## Distance to the site's neighbours, substitution energy and change in volume per atom for a set of gallium-doped crystals

This section reports the distance to the site's neighbours, substitution energy and change in volume per atom of 11 gallium-doped crystals. The values were computed at the PBE level using GPAW 26.7.0.

```
crystal   crystal structure                      defect  mean distance to neighbours (Å)  substitution energy (eV)  change in volume (%)
YAl2            cubic Laves  Ga-doped, cell of 24 atoms                           2.7963                     -0.07                -0.178
Si4Ge3C               P-43m  Ga-doped, cell of 32 atoms                           2.1561                      0.12                 0.606
AlMo3                 Pm-3n  Ga-doped, cell of 32 atoms                           2.7782                      0.27                -0.013
TaSiC2                 P3m1  Ga-doped, cell of 36 atoms                           2.1022                      0.90                 1.226
Ge5Sn                  P3m1  Ga-doped, cell of 24 atoms                           2.4801                     -0.20                -2.083
Si7Ge                    Pm  Ga-doped, cell of 32 atoms                           2.4387                      0.50                 0.477
Ti2CuS4              spinel  Ga-doped, cell of 28 atoms                           2.3159                      0.08                 1.197
Si14GePb              P-42m  Ga-doped, cell of 32 atoms                           2.4625                      0.28                 0.633
Ge3Sn                  P3m1  Ga-doped, cell of 36 atoms                           2.5795                      0.06                -0.082
Co4SiGe3                 R3  Ga-doped, cell of 32 atoms                           2.6708                      0.41                 0.788
Al                      fcc  Ga-doped, cell of 27 atoms                           2.8737                      0.12                 0.453
```

The change in volume per atom ranges from -2.083 % for Ga-doped Ge5Sn to 1.226 % for Ga-doped TaSiC2. Crystals with a higher substitution energy tend to have a larger change in volume per atom as well. The tendency does not hold for Ga-doped Si7Ge and Ga-doped Ti2CuS4: Ga-doped Si7Ge has the higher substitution energy, 0.50 eV against 0.08 eV, but a smaller change in volume per atom, 0.477 % against 1.197 %. The mean change in volume per atom is 0.746 % for the 5 crystals that contain silicon. It is -0.118 % for all other crystals in the table.

The defects are neutral. Their energies refer to atoms exchanged with the pure elements.